Table of ionisation energy and mean nearest-neighbour distance for films with (110) faces

Listed here are the ionisation energy and mean nearest-neighbour distance of 10 films with (110) faces. All values were obtained from PBE calculations run in CP2K.

```
crystal        crystal structure                    film  ionisation energy (eV)  mean nearest-neighbour distance (Å)
SiO2(110)                 C222_1                  13.1 Å                     6.6                                 1.59
TaAlO4(110)                 C2/m                   7.2 Å                     7.2                                 1.80
BP(110)              zinc blende                   9.6 Å                     5.7                                 1.93
ZnO(110)             zinc blende                   9.8 Å                     6.0                                 1.95
AlCuS2(110)                I-42d                   5.7 Å                     5.6                                 2.23
Hg3Te2S(110)                   –  14 Å, S at the surface                     5.2                                 2.73
AgInTe2(110)               I-42d                   4.6 Å                     5.4                                 2.76
Cs2PbCl6(110)              Fm-3m                   3.8 Å                     7.0                                 2.80
InSb(110)            zinc blende                  11.7 Å                     4.5                                 2.87
CsTlBrCl(110)               P4mm                   3.4 Å                     5.2                                 3.15
```

Mean nearest-neighbour distance and ionisation energy run roughly against each other: the crystals with a larger mean nearest-neighbour distance mostly have a lower ionisation energy. Exceptions exist, such as Cs2PbCl6(110) compared with BP(110). The mean nearest-neighbour distance of Cs2PbCl6(110) (2.80 Å) is larger than that of BP(110) (1.93 Å), but its ionisation energy (7.0 eV) is higher than 5.7 eV. Similar mean nearest-neighbour distance does not mean similar ionisation energy here: AgInTe2(110) and Cs2PbCl6(110) are at 2.76 Å and 2.80 Å in mean nearest-neighbour distance, but at 5.4 eV and 7.0 eV in ionisation energy.